# Volume per atom and formation energy of crystals that contain zirconium

The table below lists the volume per atom and formation energy of 19 crystals that contain zirconium, all calculated with r2SCAN+D3(BJ) in VASP. These calculations say nothing about whether each crystal can be made. Several are known only on paper.

| crystal | structure | volume per atom (Å³) | formation energy (eV/atom) |
|---|---|---|---|
| ZrHfCl8 | P-1 | 27.06 | -2.1481 |
| ZrHfS4 | P3m1 | 22.71 | -1.8760 |
| ZrSeS | P2_1/m | 24.28 | -1.7211 |
| ZrHfSe3S | Cm | 24.65 | -1.6475 |
| ZrHf2Se5S | Cm | 24.81 | -1.6192 |
| ZrHfTeSeS2 | Cm | 25.48 | -1.5742 |
| Zr5TeSe8S | P3m1 | 25.73 | -1.5517 |
| Zr2TeSe3 | P3m1 | 26.98 | -1.2903 |
| ZrSe3 | P2_1/m | 23.95 | -1.2506 |
| ZrSnS4 | P-3m1 | 22.80 | -1.2246 |
| ZrHfTaNbSe8 | P2/m | 23.44 | -1.2172 |
| Zr2Sn2SeS7 | P3m1 | 23.31 | -1.2014 |
| ZrMo3S8 | P-6m2 | 18.88 | -1.1282 |
| ZrTaW2SeS7 | Pm | 19.69 | -1.0955 |
| ZrPtSe2S2 | P3m1 | 21.96 | -1.0857 |
| ZrTi2Sn2Se10 | C2/m | 24.61 | -0.9804 |
| ZrSn3S8 | C2/m | 23.04 | -0.8688 |
| ZrSn3Se3S5 | P1 | 24.30 | -0.7743 |
| ZrTe5 | Cmcm | 33.74 | -0.5738 |

We find no clear connection between the formation energy and the volume per atom of these crystals. Of all the crystals in the table, ZrTe5 has the largest volume per atom, 33.74 Å³, and ZrMo3S8 the smallest, 18.88 Å³.